**Table of estimated Vickers hardness, band gap and elastic constant C13 for crystals that contain aluminium**

This table covers 12 crystals that contain aluminium. For each one it gives the estimated Vickers hardness, band gap and elastic constant C13. We calculated these with PBEsol, using VASP.

```
crystal      structure  estimated Vickers hardness (GPa)  band gap (eV)  C13 (GPa)
Al2InN3          I-4m2                              13.3          1.721     145.92
Al4AsP3          P-4m2                               6.7          1.256      63.18
Al4Ga2As5P        P3m1                               6.1          0.992      35.21
Al3GaSb2As2      P-4m2                               5.1          0.744      46.17
Al2Ga2SbAs3      P-4m2                               5.6          0.656      47.73
AlGaB2As4        P-42m                               9.6          0.606      62.44
AlGa2InAs4       P-42m                               5.5          0.428      49.34
Al2Ga2Sb3P       P-4m2                               4.9          0.413      43.03
AlGaIn2As4       P-42m                               4.9          0.238      48.19
Al2GaP2N          P3m1                               7.8          0.000      56.89
AlGa2As2N         P3m1                               5.9          0.000      49.60
Al2BSb3           P3m1                               5.1          0.000      34.96
```

The highest elastic constant C13 belongs to Al2InN3, with 145.92 GPa. The lowest elastic constant C13 belongs to Al2BSb3, with 34.96 GPa. There is a trend in the table. Crystals with a higher elastic constant C13 tend to have a higher estimated Vickers hardness. Compare AlGaIn2As4 with Al4Ga2As5P. The elastic constant C13 is higher for AlGaIn2As4 (48.19 GPa) than for Al4Ga2As5P (35.21 GPa). But the estimated Vickers hardness of AlGaIn2As4 (4.9 GPa) is lower than that of Al4Ga2As5P (6.1 GPa).

Measured band gaps are usually larger than those calculated with PBEsol.